## Maximum zone-centre phonon frequency without LO shift, density of states at the Fermi level, lattice parameter a and Fermi velocity of crystals with the rock-salt structure, computed values

All maximum zone-centre phonon frequency without LO shift, density of states at the Fermi level, lattice parameter a and Fermi velocity values for the 13 crystals with the rock-salt structure below were calculated in Quantum ESPRESSO at the PBE level.

| crystal | max. phonon at Γ, no LO shift (cm⁻¹) | DOS at the Fermi level (states/eV per atom) | a (Å) | mean Fermi velocity (×10⁵ m/s) |
|---|---|---|---|---|
| VN | 359 | 0.926 | 4.1164 | 4.3 |
| SiPb | 171 | 0.609 | 5.8587 | 13.2 |
| VC | 544 | 0.568 | 4.1565 | 4.7 |
| SiSn | 183 | 0.547 | 5.6564 | 12.7 |
| InSi | 199 | 0.516 | 5.6435 | 12.0 |
| YS | 282 | 0.474 | 5.5303 | 8.6 |
| SiGe | 192 | 0.466 | 5.2439 | 13.8 |
| TiN | 506 | 0.425 | 4.2473 | 7.0 |
| NbC | 518 | 0.375 | 4.4824 | 8.0 |
| ZrN | 476 | 0.340 | 4.5942 | 10.1 |
| TaC | 542 | 0.323 | 4.4757 | 9.5 |
| AgF | 164 | 0.176 | 5.0163 | 1.4 |
| TiC | 514 | 0.153 | 4.3328 | 5.7 |

Among the entries, SiGe has the highest Fermi velocity at 13.8 ×10⁵ m/s, while AgF has the lowest, at 1.4 ×10⁵ m/s. There is a general tendency for the Fermi velocity to be higher in crystals whose lattice parameter a is larger. AgF and TiN go against this: AgF has the larger lattice parameter a of the two (5.0163 Å against 4.2473 Å), yet its Fermi velocity is lower (1.4 ×10⁵ m/s against 7.0 ×10⁵ m/s). Averaged over the 4 entries that contain silicon, the Fermi velocity is 12.9 ×10⁵ m/s, compared with 6.6 ×10⁵ m/s for the rest. The series SiGe 13.8 ×10⁵ m/s, SiSn 12.7 ×10⁵ m/s, SiPb 13.2 ×10⁵ m/s shows no steady trend in the Fermi velocity down the group.